### Calculated change in volume per atom and distance to the site's neighbours of point defects in crystals that contain silver

This entry collects calculated values of the change in volume per atom and distance to the site's neighbours for 14 point defects in crystals that contain silver. All calculations were carried out in LAMMPS at the EAM level.

| crystal | crystal structure | defect | change in volume (%) | mean distance to neighbours (Å) |
|---|---|---|---|---|
| Fe2Co3Ag3 | P4mm | 12.5% Ni | -0.11 | 2.44 |
| Co2NiAg | P3m1 | 12.5% Cu | 0.29 | 2.57 |
| CoCu2Ag | P3m1 | 25% Fe | 0.36 | 2.65 |
| Co2Ag | CdI2 type | 12.5% Au | 3.06 | 2.69 |
| Cu3Ag | P4/mmm | 16.7% Au, −2% biaxial strain in the (001) plane | 3.28 | 2.69 |
| Al3Cu3AgPt5 | P2/m | 20% Au | 1.95 | 2.76 |
| AgPt | WC type | 8.33% Ni | -0.78 | 2.77 |
| Ag3Pt | Cu3Au type | Cu-doped, cell of 32 atoms | -0.04 | 2.81 |
| Al5Ag | C2/m | Pd-doped, cell of 36 atoms | -0.38 | 2.85 |
| Al3Ag | C2/m | Au-doped, cell of 36 atoms | 0.10 | 2.86 |
| Al4Ag3 | I4/mmm | 16.7% Au | -0.38 | 2.87 |
| Ag | P6_3/mmc | 6.25% Au | -0.35 | 2.88 |
| AgAu2Pd | P2/m | 12.5% Mg | 1.32 | 2.90 |
| Al5Cu2Ag5 | P3m1 | 20% Pb | 9.29 | 3.42 |

At the upper end of the distance to the site's neighbours values stands Al5Cu2Ag5 with 20% Pb, with 3.42 Å. At the lower end stands Fe2Co3Ag3 with 12.5% Ni, with 2.44 Å. The change in volume per atom does not appear to follow the distance to the site's neighbours in any systematic way for the crystals listed here.